Using the unnamed code with r2SCAN, I calculated the density of states near the Fermi level and change in volume per atom of 7 niobium-doped crystals, and these are the values.

| crystal | crystal structure | defect | DOS within 0.4 eV of the Fermi level (states/eV per atom) | change in volume (%) |
|---|---|---|---|---|
| ZrB2 | P6/mmm | Nb-doped, cell of 24 atoms | 0.14 | -1.429 |
| HfMoC2 | P-3m1 | Nb-doped, cell of 36 atoms | 0.39 | -0.622 |
| HfPt3 | P6_3/mmc | Nb-doped, cell of 32 atoms | 0.25 | -0.272 |
| Hf4TiN5 | I4/mmm | Nb-doped, cell of 50 atoms | 0.33 | -0.234 |
| TaWMo | I4mm | Nb-doped, cell of 27 atoms | 0.41 | 0.051 |
| Co3Mo | P6_3/mmc | Nb-doped, cell of 24 atoms | 0.68 | 0.465 |
| V3Ni | Pm-3n | Nb-doped, cell of 32 atoms | 1.27 | 1.335 |

Nb-doped V3Ni has the largest change in volume per atom in the table (1.335 %), and Nb-doped ZrB2 has the smallest change in volume per atom (-1.429 %). The density of states near the Fermi level and the change in volume per atom tend to go together: a higher density of states near the Fermi level mostly comes with a larger change in volume per atom. An exception to this tendency: Nb-doped HfMoC2 has a density of states near the Fermi level of 0.39 states/eV per atom, above the 0.25 states/eV per atom of Nb-doped HfPt3, but its change in volume per atom (-0.622 %) is smaller than that of Nb-doped HfPt3 (-0.272 %).